## Mean nearest-neighbour distance, Young's modulus and Debye temperature of crystals of space group Pm

Using SevenNet at the SevenNet-l3i5 level, we obtain the mean nearest-neighbour distance, Young's modulus and Debye temperature for 14 crystals of space group Pm. The table below summarizes them. The calculations do not produce the mean atomic mass. We obtain it from the formula.

| crystal | mean nearest-neighbour distance (Å) | Young's modulus (GPa) | mean atomic mass (u) | elastic Debye temperature (K) |
|---|---|---|---|---|
| V3Al3N8 | 1.8224 | 104.17 | 24.7 | 495.3 |
| HfSi5N8 | 1.7591 | 166.13 | 30.8 | 551.7 |
| Nb3Al3N8 | 1.9150 | 112.64 | 33.7 | 448.1 |
| Si2Ge3SnN8 | 1.8105 | 177.18 | 36.1 | 542.7 |
| Ca2ZrSnO6 | 2.1112 | 115.80 | 38.6 | 428.1 |
| SrPbS2O6 | 1.7693 | 54.48 | 45.5 | 276.8 |
| Zn6Be2TeSeS6 | 2.3218 | 71.52 | 50.6 | 312.8 |
| Ta3Al3N8 | 1.9116 | 110.33 | 52.6 | 355.7 |
| HfTiCr2N2 | 2.0179 | 155.19 | 59.7 | 383.0 |
| Al2RhRu | 2.5758 | 192.49 | 64.5 | 422.7 |
| CoNiCuGe2 | 2.4121 | 134.89 | 65.3 | 348.2 |
| Fe2Ni8PdPt | 2.4649 | 187.15 | 73.6 | 380.1 |
| Ga4In2Sb5P | 2.6075 | 47.35 | 95.7 | 199.3 |
| Ta2Nb4HgSn | 2.7190 | 108.40 | 131.6 | 231.8 |

Crystals with a higher mean atomic mass mostly have a lower Debye temperature. Compare Al2RhRu with SrPbS2O6. The mean atomic mass of Al2RhRu is higher (64.5 u against 45.5 u), while its Debye temperature is higher (422.7 K against 276.8 K). A comparison of Fe2Ni8PdPt with Zn6Be2TeSeS6 gives one more exception. The mean atomic mass is higher for Fe2Ni8PdPt (73.6 u) than for Zn6Be2TeSeS6 (50.6 u), but the Debye temperature is higher for Fe2Ni8PdPt (380.1 K) than for Zn6Be2TeSeS6 (312.8 K). For the Debye temperature, HfSi5N8 marks the upper end of the table at 551.7 K, and Ga4In2Sb5P marks the lower end at 199.3 K.